# Results for crystals that contain tellurium: elastic constant C11, transverse speed of sound and volume per atom

We look at 7 crystals that contain tellurium in this table. The elastic constant C11, transverse speed of sound and volume per atom were calculated with PET-OMat-S+D3(BJ), using UPET 0.3.1.

```
crystal     structure  C11 (GPa)  transverse speed of sound (km/s)  volume per atom (Å³)
MgCd2Te3        I-4m2       57.0                              1.46                34.108
Hg4Te3Se         P3m1       56.3                              1.24                33.782
In2GeTe         I-42d       54.6                              1.84                32.877
Mg3Zn3Te5S       P3m1       69.8                              1.89                28.666
Al2CuAgTe4      I-42m       66.1                              1.77                28.373
BeCd2Te2Se       P3m1       69.3                              1.67                28.077
Zn5Te3Se2       I-4m2       92.7                              2.05                25.932
```

Crystals with a larger volume per atom tend to have a lower elastic constant C11. Compare MgCd2Te3 with In2GeTe. The volume per atom is 34.108 Å³ for MgCd2Te3 and 32.877 Å³ for In2GeTe. By the tendency, you would expect the opposite of what we find: the elastic constant C11 of MgCd2Te3 is higher, 57.0 GPa against 54.6 GPa.